## Results for crystals that contain oxygen: shear modulus, transverse speed of sound and density

This table collects the shear modulus, transverse speed of sound and density of 9 crystals that contain oxygen. The values come from SevenNet-0 calculations carried out in SevenNet.

```
crystal             shear modulus (GPa)  transverse speed of sound (km/s)  density (g/cm³)
Ba2Cu3AgO4 (C2/m)                    22                             1.916             5.97
LaYTe2O2 (Aea2)                      27                             2.083             6.33
La8TeSe2SO8 (C2/m)                   38                             2.499             6.10
Sc2GaInO6 (P1)                       44                             2.990             4.96
Zn3Ga2GeO8 (Cm)                      48                             2.898             5.70
Zn4SiSnO8 (C2/m)                     56                             3.131             5.70
Zr2SiSnO8 (I-4m2)                    60                             3.446             5.05
BaSrHfTiO6 (Pmm2)                    81                             3.512             6.60
BaSrHf2O6 (Fm-3m)                    98                             3.559             7.75
```

The highest transverse speed of sound in the table belongs to BaSrHf2O6 (3.559 km/s), the lowest to Ba2Cu3AgO4 (1.916 km/s). A higher transverse speed of sound generally goes with a higher shear modulus. Compare Sc2GaInO6 and Zn3Ga2GeO8. The transverse speed of sound is higher for Sc2GaInO6 (2.990 km/s) than for Zn3Ga2GeO8 (2.898 km/s), while the shear modulus is lower for Sc2GaInO6 (44 GPa) than for Zn3Ga2GeO8 (48 GPa).